# Calculated change in volume per atom, substitution energy, distance to the site's neighbours and maximum gap near the Fermi level for point defects in crystals that contain silicon

For 10 point defects in crystals that contain silicon I computed the change in volume per atom, substitution energy, distance to the site's neighbours and maximum gap near the Fermi level with PBE in the unnamed plane-wave code, and the results are collected in the table below.

```
crystal,crystal structure,defect,change in volume (%),substitution energy (eV),mean distance to neighbours (Å),max. gap near the Fermi level (eV)
HfSi5N8,Pm,"Ce-doped, cell of 42 atoms",3.540,1.7,2.163,1.5
WSiO4,I-4m2,"Sb-doped, cell of 24 atoms",15.725,0.8,2.133,0.9
Si3PbC4,P3m1,"Ta-doped, cell of 32 atoms",-1.620,-3.8,2.067,0.8
HfSiC2,P3m1,"Al-doped, cell of 32 atoms",0.873,1.0,2.066,0.9
SnSiO4,Cmmm,"Cr-doped, cell of 24 atoms",-3.289,-1.0,1.945,0.9
Si3GeO8,Cmmm,"Al-doped, cell of 48 atoms",-0.355,-2.5,1.887,3.7
SiGeO4,Cmmm,"N-doped, cell of 24 atoms",0.962,4.3,1.874,1.9
Li4SiO4,P-1,"F-doped, cell of 36 atoms",2.848,2.6,1.786,4.4
TiSiO4,P2,"Al-doped, cell of 36 atoms",0.203,3.0,1.756,3.7
SiO2,P1,"B-doped, cell of 24 atoms",-6.059,4.0,1.475,5.3
```

- Ce-doped HfSi5N8 has the largest distance to the site's neighbours in the table at 2.163 Å, while B-doped SiO2 has the smallest at 1.475 Å.
- Crystals with a larger distance to the site's neighbours tend to have a smaller maximum gap near the Fermi level, though the trend is not strict.
- The trend breaks for Ce-doped HfSi5N8 relative to Ta-doped Si3PbC4, where a larger distance to the site's neighbours (2.163 Å rather than 2.067 Å) comes with a maximum gap near the Fermi level that is larger, namely 1.5 eV rather than 0.8 eV.
- Al-doped Si3GeO8 and N-doped SiGeO4 are close in distance to the site's neighbours (1.887 Å compared with 1.874 Å) while their maximum gap near the Fermi level values, 3.7 eV and 1.9 eV, are well apart.

Each defect is neutral, and its energy is computed for atoms exchanged with the pure elements.